# Calculated longitudinal speed of sound and estimated Vickers hardness for crystals of space group R3m

For 8 crystals of space group R3m, we calculated the longitudinal speed of sound and estimated Vickers hardness with PET-OMat-S in UPET, and the results are gathered in the table below.

```
crystal	longitudinal speed of sound (km/s)	estimated Vickers hardness (GPa)
In4BSb5	3.44	3
Ga3In4Sb6As	3.59	3
GaIn4Sb3P2	3.77	3
GaIn3SbAs3	3.93	4
GaAlSb2	4.30	4
AlInP2	5.72	5
Ga5AsP4	5.64	7
Si13Ge	8.05	9
```

There is a general tendency for the estimated Vickers hardness to be higher in crystals whose longitudinal speed of sound is higher. Not every pair follows this. Although AlInP2 has a higher longitudinal speed of sound than Ga5AsP4 (5.72 km/s against 5.64 km/s), its estimated Vickers hardness is lower (5 GPa against 7 GPa). The longitudinal speed of sound ranges from 3.44 km/s for In4BSb5 up to 8.05 km/s for Si13Ge. For the 5 crystals that contain antimony, the mean longitudinal speed of sound comes to 3.81 km/s. The remaining crystals average 6.47 km/s.